**Calculated density, mean nearest-neighbour distance and band gap for crystals that contain oxygen**

We look at 13 crystals that contain oxygen. Their density, mean nearest-neighbour distance and band gap were calculated with optB88-vdW. The code was VASP. Note on the mass column: it is taken from the formula, not from the calculations.

```
crystal,mean atomic mass (u),density (g/cm³),mean nearest-neighbour distance (Å),band gap (eV)
Sc2TaNbO8 (P2),41,5.766,1.9594,3.6
Hf3GeO8 (P-43m),61,9.498,1.9664,4.3
Li2NbSbO6 (R3),32,4.733,1.9859,2.9
PbTiO3 (P4mm),61,7.755,2.0083,1.8
SrCaTi2O6 (Fm-3m),32,4.475,2.1109,1.9
Sr2TiSnO6 (P4/mcc),44,5.663,2.1143,2.5
MgZn3O4 (P4/mmm),36,5.945,2.1367,1.3
BaSrZn2O4 (Amm2),52,5.856,2.1623,2.2
BaZnO2 (Cmcm),59,6.211,2.1892,2.2
ScCuTeO (Pmm2),63,5.681,2.2050,0.0
In2CdO4 (spinel),58,6.725,2.2101,0.9
CdHgO2 (Pmmn),86,10.087,2.3773,0.0
Hf2SO (P-6m2),101,11.542,2.4392,0.0
```

As a rule, a higher mean atomic mass comes with a higher density. The rule is not strict. Compare ScCuTeO with In2CdO4. ScCuTeO has the higher mean atomic mass: 63 u against 58 u. Its density is lower, though: 5.681 g/cm³ against 6.725 g/cm³. Density is mean atomic mass divided by volume per atom. ScCuTeO has the heavier atoms, but also the larger volume per atom: 18.423 Å³ against 14.323 Å³ for In2CdO4. The volume wins, and ScCuTeO is less dense. The same happens with Sr2TiSnO6 and MgZn3O4. Here Sr2TiSnO6 has a higher mean atomic mass of 44 u, while MgZn3O4 has 36 u. Still, the density of Sr2TiSnO6 is lower: 5.663 g/cm³, compared with 5.945 g/cm³ for MgZn3O4. Sr2TiSnO6 is less dense than MgZn3O4, although its atoms are heavier. The reason is volume. Each atom of Sr2TiSnO6 takes up 12.838 Å³, against 9.930 Å³ in MgZn3O4. Density is mean atomic mass over volume per atom, so this explains the difference fully. The mean density is 5.331 g/cm³ for the 3 crystals that contain strontium, and 7.394 g/cm³ for the others.